For 6 crystals of space group P3m1 that contain tellurium we calculated the minimum direct gaps with rSCAN, using GPAW 26.7.0, and the results are collected in the following table. Before these calculations, the structures were relaxed with a different method, rev-vdW-DF2. The column with the mean atomic mass needs no calculation, since the formula fixes it. Calculations of this kind do not show whether all of these crystals can actually be made, and some of them exist only on paper.

\begin{tabular}{lrr}
\hline
crystal & minimum direct gap (eV) & mean atomic mass (u) \\
\hline
ScGe2SbTe5 & 0.35 & 105.6 \\
W3MoTe4Se4 & 0.63 & 122.8 \\
Ge2BiSbTe5 & 0.40 & 123.8 \\
W4Te5Se3 & 0.92 & 134.2 \\
Zn2GeTe3 & 1.31 & 97.7 \\
Mo2Te3S & 0.56 & 101.1 \\
\hline
\end{tabular}

The largest minimum direct gap belongs to Zn2GeTe3 (1.31 eV). The smallest minimum direct gap belongs to ScGe2SbTe5 (0.35 eV). In this table the minimum direct gap and the mean atomic mass are not related in any clear way.